# A table of computed work function and density of states near the Fermi level for films that contain silicon

Using PBEsol in VASP 6.6.1, we computed the work function and density of states near the Fermi level of 11 films that contain silicon. The table summarizes these results. We used structures relaxed previously with PBE.

| crystal | crystal structure | film | work function (eV) | DOS within 0.2 eV of the Fermi level (states/eV per atom) |
|---|---|---|---|---|
| CaSi2(11-20) | CdI2 type | 7.8 Å | 3.9 | 0.38 |
| TiSi(100) | – | 7 Å, Ti at the surface | 4.0 | 0.73 |
| HfTiSi2(010) | P2_1/m | 5.6 Å | 4.0 | 0.52 |
| LuSi2(11-20) | P6/mmm | 8.2 Å | 4.0 | 0.31 |
| Ti4PdSi(11-20) | P-6m2 | 6.7 Å | 4.2 | 1.69 |
| NiPdSiGe(010) | Pmc2_1 | 18.2 Å | 4.4 | 0.38 |
| SiGeC(11-20) | P3m1 | 5.0 Å | 4.7 | 0.25 |
| CoNiSiGe(010) | Pmn2_1 | 10.7 Å | 4.8 | 0.79 |
| PdPtSi2(010) | – | 7 Å, Pd at the surface | 4.8 | 0.39 |
| Ni2Si(110) | antifluorite | 9.4 Å | 5.0 | 0.53 |
| NiPdSi(110) | half-Heusler | 3.9 Å | 5.0 | 0.47 |

The density of states near the Fermi level reaches its maximum of 1.69 states/eV per atom for Ti4PdSi(11-20). Its minimum, 0.25 states/eV per atom, belongs to SiGeC(11-20). We find no clear trend between the work function and the density of states near the Fermi level. Averaged over the 3 crystals that contain titanium, the density of states near the Fermi level is 0.98 states/eV per atom. The other crystals give a mean of 0.44 states/eV per atom.